Listed below are 11 scandium-doped crystals. Their change in volume per atom, substitution energy and distance to the site's neighbours were calculated in UPET 0.3.1 with PET-OMAD-S.

```
crystal    crystal structure                                                                 defect  change in volume (%)  substitution energy (eV)  mean distance to neighbours (Å)
TiTaSi4                 F222                                             Sc-doped, cell of 36 atoms                   1.0                       0.7                             2.86
NbSF2                 P4/mmm                                             Sc-doped, cell of 32 atoms                   0.4                      -3.5                             2.05
Ta3WMo3                  R3m  Sc-doped, −2.25% biaxial strain in the (0001) plane, cell of 28 atoms                   0.2                       0.7                             2.94
Hf                       hcp                                             Sc-doped, cell of 36 atoms                   0.1                       0.0                             3.14
ZrAlNi                 P-62m                                             Sc-doped, cell of 27 atoms                  -0.1                       0.0                             2.85
CaZrPt6               P4/mmm                                             Sc-doped, cell of 32 atoms                  -0.4                       0.3                             2.80
SiGe2Sn                  R3m                                             Sc-doped, cell of 32 atoms                  -0.5                       0.3                             2.63
YAlRu3Si               P-6m2                                             Sc-doped, cell of 36 atoms                  -0.6                       0.6                             3.27
Al2GaInN4                R3m                                             Sc-doped, cell of 32 atoms                  -0.8                      -3.8                             2.04
ZrNbF6                 Fm-3m                                             Sc-doped, cell of 32 atoms                  -1.3                      -2.1                             2.06
Sr3Ca2O5                C2/m                                             Sc-doped, cell of 30 atoms                  -3.1                      -0.9                             2.22
```

Mostly, a crystal with a larger distance to the site's neighbours also has a higher substitution energy. An exception is Sc-doped Hf: its distance to the site's neighbours is larger than that of Sc-doped TiTaSi4 (3.14 Å against 2.86 Å), yet its substitution energy is lower (0.0 eV against 0.7 eV). 3 crystals contain silicon. Their mean substitution energy is 0.5 eV, that of the others -1.2 eV.

All defects are neutral. Energies assume exchange of atoms with the pure elements.